The following table contains calculated values of energy above the bulk and mean nearest-neighbour distance for 18 single layers that contain selenium. The calculations were carried out in UPET with PET-MAD-S 1.6+D3(BJ).

```
crystal,energy above the bulk (J/m²),mean nearest-neighbour distance (Å)
Bi2SbAsTe5Se,0.35,2.935
Bi2TeSe2,0.34,2.933
Sb2TeSe2,0.37,2.903
ScSbTe2Se,0.43,2.886
Sb6Te4Se4S,0.35,2.878
Bi3SbTeSe3S2,0.36,2.813
ZnBi2Se4,0.38,2.767
In2TeSe,0.28,2.711
Zr2HfSe6,0.34,2.673
HfSe2,0.34,2.666
ZrPtSn2Se8,0.32,2.606
Al2TeSe,0.25,2.546
WSe2,0.43,2.544
WMoSe4,0.44,2.523
Ga2TeSe,0.30,2.499
Ga3Te2Se,0.26,2.498
WMoSe3S,0.43,2.468
SiSeS,0.35,2.370
```

The highest energy above the bulk in the table is found for WMoSe4 (0.44 J/m²), and the lowest energy above the bulk for Al2TeSe (0.25 J/m²). If the energy above the bulk and the mean nearest-neighbour distance of the crystals are compared, no clear pattern is found. The 3 crystals that contain tungsten have a mean energy above the bulk of 0.43 J/m². For the others, a mean of 0.33 J/m² is found.